# Computed values of electron affinity, effective electron mass and band gap for single layers

The table lists the electron affinity, effective electron mass and band gap of 17 single layers, as calculated with rev-vdW-DF2 in VASP.

```json
[
  {"crystal": "BAs", "electron affinity (eV)": 4.28, "electron mass (mₑ)": 0.162, "band gap (eV)": 0.78},
  {"crystal": "InSiTe3", "electron affinity (eV)": 4.58, "electron mass (mₑ)": 0.342, "band gap (eV)": 0.82},
  {"crystal": "AgBiCl2O", "electron affinity (eV)": 4.04, "electron mass (mₑ)": 0.469, "band gap (eV)": 0.92},
  {"crystal": "Bi2Te3", "electron affinity (eV)": 4.61, "electron mass (mₑ)": 0.090, "band gap (eV)": 0.98},
  {"crystal": "Tl4O3", "electron affinity (eV)": 3.66, "electron mass (mₑ)": 0.297, "band gap (eV)": 1.13},
  {"crystal": "GaIn3Se3S", "electron affinity (eV)": 4.75, "electron mass (mₑ)": 0.201, "band gap (eV)": 1.45},
  {"crystal": "MoS2", "electron affinity (eV)": 4.39, "electron mass (mₑ)": 0.474, "band gap (eV)": 1.75},
  {"crystal": "MgZnI4", "electron affinity (eV)": 4.40, "electron mass (mₑ)": 0.393, "band gap (eV)": 2.00},
  {"crystal": "GeO", "electron affinity (eV)": 3.53, "electron mass (mₑ)": 0.415, "band gap (eV)": 2.19},
  {"crystal": "Hg2MoO4", "electron affinity (eV)": 4.97, "electron mass (mₑ)": 0.495, "band gap (eV)": 2.28},
  {"crystal": "BiClO", "electron affinity (eV)": 4.88, "electron mass (mₑ)": 0.280, "band gap (eV)": 2.75},
  {"crystal": "PbC2O4", "electron affinity (eV)": 3.07, "electron mass (mₑ)": 2.188, "band gap (eV)": 3.01},
  {"crystal": "As3H5O10", "electron affinity (eV)": 4.65, "electron mass (mₑ)": 0.708, "band gap (eV)": 3.30},
  {"crystal": "CdCl2", "electron affinity (eV)": 4.29, "electron mass (mₑ)": 0.459, "band gap (eV)": 3.84},
  {"crystal": "Ge3Sb2O9", "electron affinity (eV)": 2.54, "electron mass (mₑ)": 5.987, "band gap (eV)": 3.97},
  {"crystal": "TlGeF3", "electron affinity (eV)": 2.10, "electron mass (mₑ)": 0.925, "band gap (eV)": 4.34},
  {"crystal": "AlCl3", "electron affinity (eV)": 2.53, "electron mass (mₑ)": 1.376, "band gap (eV)": 5.53}
]
```

Among these crystals, the effective electron mass of Ge3Sb2O9 is the largest, at 5.987 mₑ. That of Bi2Te3 is the smallest, at 0.090 mₑ. In most cases, the crystals with a larger band gap are also those with a larger effective electron mass. One exception concerns BiClO and AgBiCl2O. The band gap is larger for BiClO (2.75 eV) than for AgBiCl2O (0.92 eV), while the effective electron mass of BiClO, at 0.280 mₑ, is smaller than that of AgBiCl2O, at 0.469 mₑ. A further exception is GaIn3Se3S. Its band gap of 1.45 eV is larger than the 0.82 eV of InSiTe3, yet its effective electron mass, 0.201 mₑ, is smaller than that of InSiTe3 (0.342 mₑ). The mean effective electron mass is 2.442 mₑ for the 3 crystals that contain germanium and 0.567 mₑ for the others.